A survey of crystals of space group Cm: computed formation energy and density of states near the Fermi level

Calculations with VASP 6.6.1 at the PBE+D3(BJ) level supply the formation energy and density of states near the Fermi level of the 9 crystals of space group Cm assembled in the table. The mean atomic mass requires no calculation, since it is fixed by the formula of each crystal.

| crystal | formation energy (eV/atom) | mean atomic mass (u) | DOS within 0.2 eV of the Fermi level (states/eV per atom) |
|---|---|---|---|
| TaNbSe2S2 | -0.999 | 82.7 | 0.680 |
| ZrMoSe4 | -0.849 | 83.8 | 0.570 |
| ReMoP2Cl2 | -0.135 | 69.2 | 0.474 |
| TiWSnSe6 | -0.565 | 91.6 | 0.422 |
| VGaAs2I2 | -0.259 | 87.4 | 0.418 |
| NbMo2Se3S3 | -0.899 | 68.7 | 0.371 |
| Ti2TeSe2S | -1.087 | 68.9 | 0.322 |
| TaFeSe4 | -0.554 | 92.1 | 0.312 |
| TaSn2SeS5 | -0.656 | 73.1 | 0.215 |

Of the crystals in the table, TaNbSe2S2 has the highest density of states near the Fermi level, at 0.680 states/eV per atom, while TaSn2SeS5 has the lowest, at 0.215 states/eV per atom. Within this table, the mean atomic mass and the density of states near the Fermi level show no clear relation to each other.